Below are calculated values of the distance to the site's neighbours and change in volume per atom for 7 copper-doped crystals. The method throughout was PBEsol, run in Quantum ESPRESSO 7.5.

| crystal | crystal structure | defect | mean distance to neighbours (Å) | change in volume (%) |
|---|---|---|---|---|
| Cd2HgSeS2 | P3m1 | Cu-doped, cell of 24 atoms | 2.35 | −3.036 |
| BaPd2 | cubic Laves | Cu-doped, cell of 24 atoms | 2.72 | −0.577 |
| AlNi | CsCl type | Cu-doped, cell of 32 atoms | 2.50 | −0.600 |
| ZrHfO4 | Cmmm | Cu-doped, cell of 24 atoms | 1.99 | −2.576 |
| LiPd7 | Fm-3m | Cu-doped, cell of 32 atoms | 2.71 | −0.019 |
| AlAgS2 | I-42d | Cu-doped, cell of 32 atoms | 2.33 | −1.695 |
| HgTe | zinc blende | Cu-doped, cell of 32 atoms | 2.56 | −2.529 |

For change in volume per atom, the extremes are Cu-doped LiPd7 at −0.019 % and Cu-doped Cd2HgSeS2 at −3.036 %, the former being the largest and the latter the smallest in the set. By and large, the distance to the site's neighbours rises with the change in volume per atom. Crystals whose change in volume per atom is larger tend to have a distance to the site's neighbours that is larger.

Compare Cu-doped AlNi and Cu-doped HgTe. Although Cu-doped AlNi has the larger change in volume per atom (−0.600 %, with −2.529 % for Cu-doped HgTe), its distance to the site's neighbours is smaller, at 2.50 Å against 2.56 Å. Although the change in volume per atom of Cu-doped ZrHfO4 (−2.576 %) is close to that of Cu-doped HgTe (−2.529 %), the distance to the site's neighbours is quite different, 1.99 Å for Cu-doped ZrHfO4 and 2.56 Å for Cu-doped HgTe.